### Crystals that contain aluminium: effective hole mass and formation energy

The table holds calculated effective hole mass and formation energy of 15 crystals that contain aluminium. Method: PBEsol. Program: GPAW 26.7.0. The column for mean atomic mass is not a result of the calculations. It is taken from the formula.

```
crystal             mean atomic mass (u)  hole mass (mₑ)  formation energy (eV/atom)
AlIn2As3 (Cm)                      80.23            0.08                       -0.26
GaAlAs2 (R3m)                      61.64            0.18                       -0.37
AlInHgTe4 (I-4)                   121.83            0.19                       -0.31
Al12BiSb4AsP6 (Cm)                 53.36            0.23                       -0.28
Al5InAs5P (Cm)                     54.61            0.23                       -0.41
AlIn2N3 (Cm)                       49.77            0.24                       -0.42
Al5InAs3P3 (P1)                    47.28            0.27                       -0.45
Al6SbAs5 (Cm)                      54.86            0.28                       -0.36
Al2AsP (Cc)                        39.96            0.31                       -0.50
Al4AsP3 (I-42m)                    34.47            0.31                       -0.54
LiAl2AgTe4 (I-4)                   84.90            0.37                       -0.48
Y5AlN6 (P31m)                      46.30            0.50                       -1.60
K2AlInTe4 (I-42m)                  91.30            0.59                       -0.71
BaHfAl2O6 (P2_1/m)                 46.58            1.43                       -2.86
KAl2TlF8 (Cmmm)                    37.45            1.46                       -3.13
```

A larger effective hole mass mostly goes with a lower formation energy. Al12BiSb4AsP6 and GaAlAs2 break the trend. The effective hole mass is larger for Al12BiSb4AsP6 (0.23 mₑ) than for GaAlAs2 (0.18 mₑ). The formation energy is higher for Al12BiSb4AsP6 (-0.28 eV/atom) than for GaAlAs2 (-0.37 eV/atom).

The effective hole mass is largest for KAl2TlF8 (1.46 mₑ) and smallest for AlIn2As3 (0.08 mₑ). The mean effective hole mass is 0.24 mₑ for the 8 crystals that contain arsenic. It is 0.68 mₑ for the rest.